# Calculated band gap and mean nearest-neighbour distance of crystals that contain calcium

Using the unnamed code with PBE, the band gap and mean nearest-neighbour distance were calculated for each of 16 crystals that contain calcium, and the table records the results. The band gaps here came from PBE, which usually gives values below those measured.

<table>
<tr><th>crystal</th><th>structure</th><th>band gap (eV)</th><th>mean nearest-neighbour distance (Å)</th></tr>
<tr><td>Ca4TaNbAl2O12</td><td>I4/mmm</td><td>1.4</td><td>2.0525</td></tr>
<tr><td>CaTiO3</td><td>I4/mcm</td><td>2.3</td><td>2.0566</td></tr>
<tr><td>BaCaTi2O6</td><td>P4/mmm</td><td>1.8</td><td>2.1188</td></tr>
<tr><td>Ba2CaMoO6</td><td>I4/m</td><td>2.2</td><td>2.1467</td></tr>
<tr><td>KCa2OsO6</td><td>Fm-3m</td><td>0.0</td><td>2.1484</td></tr>
<tr><td>CaMg2N2</td><td>P-3m1</td><td>2.0</td><td>2.2277</td></tr>
<tr><td>SrCaZr2O6</td><td>P4/mmm</td><td>3.3</td><td>2.2430</td></tr>
<tr><td>CaBe2P2</td><td>P-3m1</td><td>0.7</td><td>2.3620</td></tr>
<tr><td>CaMn5S6</td><td>C2/m</td><td>0.0</td><td>2.5706</td></tr>
<tr><td>Na2CaIN</td><td>P4/mmm</td><td>0.0</td><td>2.6260</td></tr>
<tr><td>Ca2Pd3Ge</td><td>R-3m</td><td>0.0</td><td>2.7673</td></tr>
<tr><td>CaAg4Sb2</td><td>R-3m</td><td>0.0</td><td>2.8964</td></tr>
<tr><td>CaInAs</td><td>P-62m</td><td>0.0</td><td>3.0504</td></tr>
<tr><td>CaSb2</td><td>P2_1/m</td><td>0.0</td><td>3.1021</td></tr>
<tr><td>CaMg2</td><td>P6/mmm</td><td>0.0</td><td>3.2294</td></tr>
<tr><td>Ba2SrCa15</td><td>C2/m</td><td>0.0</td><td>3.9385</td></tr>
</table>

Of all entries, Ba2SrCa15 had the largest mean nearest-neighbour distance (3.9385 Å) and Ca4TaNbAl2O12 the smallest mean nearest-neighbour distance (2.0525 Å). Crystals with a larger mean nearest-neighbour distance mostly had a smaller band gap, though the tendency was not strict. One exception was SrCaZr2O6. Its mean nearest-neighbour distance of 2.2430 Å was larger than the 2.0525 Å of Ca4TaNbAl2O12, but its band gap of 3.3 eV was larger than the 1.4 eV of Ca4TaNbAl2O12. For Ba2CaMoO6 and KCa2OsO6, the mean nearest-neighbour distance hardly differed (2.1467 Å against 2.1484 Å), yet the band gap was 2.2 eV for the first and 0.0 eV for the second.